### Table of formation energy and effective electron mass across crystals that contain oxygen

For 8 crystals that contain oxygen we calculated the formation energy and effective electron mass with r2SCAN+rVV10, using the unnamed code. The results are collected in the table below.

```json
[
  {"crystal": "Ba2CaTi3O9 (P-3m1)", "formation energy (eV/atom)": -3.47, "electron mass (mₑ)": 0.6},
  {"crystal": "La2HfPbO6 (R-3)", "formation energy (eV/atom)": -3.19, "electron mass (mₑ)": 1.5},
  {"crystal": "MgVO3 (Cmcm)", "formation energy (eV/atom)": -2.83, "electron mass (mₑ)": 2.3},
  {"crystal": "LaGaB2O6 (R3)", "formation energy (eV/atom)": -2.81, "electron mass (mₑ)": 0.7},
  {"crystal": "Mg4Cd3O7 (C2/m)", "formation energy (eV/atom)": -2.20, "electron mass (mₑ)": 0.3},
  {"crystal": "TaPb2BiO6 (Pmm2)", "formation energy (eV/atom)": -1.87, "electron mass (mₑ)": 0.5},
  {"crystal": "Sr2Sb2S3O2 (C2/m)", "formation energy (eV/atom)": -1.78, "electron mass (mₑ)": 0.4},
  {"crystal": "SiCO4 (Cmmm)", "formation energy (eV/atom)": -1.05, "electron mass (mₑ)": 0.4}
]
```

- The formation energy spans a range from -3.47 eV/atom for Ba2CaTi3O9 up to -1.05 eV/atom for SiCO4.
- In most rows, a larger effective electron mass is paired with a lower formation energy. Treat this as a tendency, not a rule.
- A counterexample: MgVO3 (effective electron mass 2.3 mₑ, formation energy -2.83 eV/atom) and Ba2CaTi3O9 (effective electron mass 0.6 mₑ, formation energy -3.47 eV/atom). The effective electron mass of MgVO3 is larger, yet its formation energy is higher.